# Longitudinal speed of sound and bulk modulus of crystals of space group R-3

What follows is a table of longitudinal speed of sound and bulk modulus for 6 crystals of space group R-3, computed with PET-OMat-S in UPET 0.3.1. The mean atomic mass column did not need any calculation, since it comes straight from the chemical formula.

```
crystal      mean atomic mass (u)  longitudinal speed of sound (km/s)  bulk modulus (GPa)
CaPtB2O6                    35.28                                5.87               120.2
ZrV6N7                      35.35                                6.83               240.7
Cs8BaPbBr12                107.58                                2.03                 9.3
KAlC2O6                     18.61                                6.53                61.0
RbAlC2O6                    23.25                                5.91                60.7
CsAlC2O6                    27.99                                5.36                58.6
```

The longitudinal speed of sound is highest for ZrV6N7 (6.83 km/s) and lowest for Cs8BaPbBr12 (2.03 km/s). As a rough guide, the crystals whose longitudinal speed of sound is higher are mostly also the ones whose bulk modulus is higher. The tendency does not hold for KAlC2O6 and CaPtB2O6. Although KAlC2O6 has a higher longitudinal speed of sound (6.53 km/s against 5.87 km/s), its bulk modulus (61.0 GPa) is lower than that of CaPtB2O6 (120.2 GPa).